### Maximum shift of a host atom and outward shift of the neighbours across point defects in crystals that contain zinc

The table lists the maximum shift of a host atom and outward shift of the neighbours of 7 point defects in crystals that contain zinc, calculated with PBE+D3 in SIESTA.

| crystal | crystal structure | defect | max. shift of a host atom (Å) | mean outward shift of neighbours (Å) |
|---|---|---|---|---|
| ZnCdHgS3 | P3m1 | Cd-on-Hg antisite, cell of 24 atoms | 0.03 | -0.023 |
| ZnO | wurtzite | Zn vacancy, cell of 35 atoms | 0.10 | 0.089 |
| MgZn3O4 | P3m1 | O vacancy (site 2 of 4), cell of 31 atoms | 0.16 | -0.111 |
| MgZnF4 | Cmmm | F vacancy (next to 1 Mg and 2 Zn), −2% biaxial strain in the (001) plane, cell of 23 atoms | 0.17 | -0.093 |
| MgZn2O3 | P6_3mc | Zn vacancy (site 1 of 2), cell of 35 atoms | 0.34 | 0.205 |
| Zn3HgTe4 | P3m1 | Te-on-Zn antisite (site 1 of 3), cell of 32 atoms | 0.41 | 0.253 |
| Zn2PBr | R3m | P-on-Br antisite, cell of 28 atoms | 0.50 | -0.377 |

These results do not tie the outward shift of the neighbours to the maximum shift of a host atom in any consistent way.